Calculated band gap and effective hole mass of crystals that contain selenium

For this exercise we took 10 crystals that contain selenium and calculated their band gap and effective hole mass with LAK, using VASP. The results are in the table. We did not relax the structures in this step. They had already been relaxed with rev-vdW-DF2.

```
crystal            band gap (eV)  hole mass (mₑ)
Ge8Se7S (Pm)                 1.0             0.4
ZrSn2Se6 (C2/m)              0.5             0.4
CdPSe3 (R-3)                 2.0             1.0
GeBi2Te2Se2 (R3m)            0.8             0.7
GeSn2Se3S3 (P3m1)            0.6             0.5
HfSn2Se3S3 (P3m1)            0.8             0.3
Ge3SnSe4 (Pm)                0.9             0.4
TiPt2SnSe6S2 (Cm)            0.5             0.6
B2SeC (P3m1)                 1.1             0.3
SnSe (Cmcm)                  0.6             0.1
```

The mean band gap was 0.7 eV for the 6 crystals that contain tin and 1.2 eV for all the others. We looked for a trend between the band gap and the effective hole mass and did not find one in this table.